## Table of formation energy and mean nearest-neighbour distance for crystals of space group Pm-3m

The table listed the formation energy and mean nearest-neighbour distance of 14 crystals of space group Pm-3m, calculated with SevenNet-l3i5 in SevenNet.

| crystal | formation energy (eV/atom) | mean nearest-neighbour distance (Å) |
|---|---|---|
| Li12AgHg3 | −0.25 | 2.8111 |
| Y3ScS4 | −1.96 | 2.7342 |
| Pt4SeS3 | 0.12 | 2.5768 |
| MgZn3S4 | −0.73 | 2.5757 |
| Ca3ZnO4 | −2.49 | 2.3646 |
| Mg3SnO | −1.07 | 2.3398 |
| CeIr3B | −0.59 | 2.3191 |
| W3SnC | 0.33 | 2.2980 |
| TiIn3N4 | −0.02 | 2.2953 |
| Ti3InN | −0.91 | 2.2752 |
| Sc3GaN4 | −1.45 | 2.2389 |
| NbMo3N4 | −0.31 | 2.1874 |
| Mn3SnC | −0.09 | 2.1063 |
| Ni4N | 0.09 | 2.0105 |

In these data, the mean nearest-neighbour distance did not follow the formation energy in any recognisable way. The highest formation energy was calculated for W3SnC, at 0.33 eV/atom, and the lowest formation energy for Ca3ZnO4, at −2.49 eV/atom.